**Calculated maximum gap near the Fermi level and substitution energy for point defects in crystals that contain aluminium**

The values in the table were obtained from PBEsol calculations in Quantum ESPRESSO 7.5 and cover the maximum gap near the Fermi level and substitution energy of 16 point defects in crystals that contain aluminium.

```
crystal	crystal structure	defect	max. gap near the Fermi level (eV)	substitution energy (eV)
AlGa2As3	Imm2	Ge-doped, cell of 30 atoms	0.58	1.37
Al5GaSb6	Pm	Mg-doped, cell of 24 atoms	0.62	0.37
ScAl2GaO6	R3	Zn-doped, cell of 40 atoms	4.30	5.76
AlGa5N6	R3	As-doped, cell of 48 atoms	1.75	3.33
Al5BN6	R3	Si-doped, cell of 48 atoms	4.15	1.26
AlGaInN3	Imm2	Cd-doped, cell of 30 atoms	1.02	2.03
Sc2Al2InN5	R3m	Ge-doped, cell of 40 atoms	0.70	0.23
AlB2N3	I-4m2	Si-doped, cell of 30 atoms	3.01	2.06
Li3AlGa2O6	C2/m	Ni-doped, cell of 48 atoms	0.59	4.89
Al4GaP5	I-4	Se-doped, cell of 30 atoms	1.48	0.50
Al3AsP2	P3m1	Ga-doped, cell of 24 atoms	1.25	0.38
ScAlN2	R-3m	Ga-doped, cell of 28 atoms	0.80	2.29
Zn2Al3InO8	Cm	F-doped, cell of 28 atoms	1.79	0.78
AlAgO2	P6_3/mmc	S-doped, cell of 32 atoms	1.50	3.88
AlInS3	R32	Ge-doped, cell of 30 atoms	0.58	2.52
Al2Ga2As3P	Pm	Zn-doped, cell of 32 atoms	1.10	0.78
```

The values did not reveal any clear link between the maximum gap near the Fermi level and the substitution energy. Zn-doped ScAl2GaO6 gave the highest substitution energy of all the crystals listed (5.76 eV), and Ge-doped Sc2Al2InN5 gave the lowest substitution energy (0.23 eV). Among the crystals in the table, 4 contain oxygen. Their mean substitution energy came to 3.83 eV, while the remaining crystals averaged 1.43 eV. Ge-doped AlGa2As3 and Ni-doped Li3AlGa2O6 had nearly the same maximum gap near the Fermi level (0.58 eV and 0.59 eV) but a clearly different substitution energy: 1.37 eV against 4.89 eV. Each defect was neutral, and its energy was calculated for exchange of atoms with the pure elements.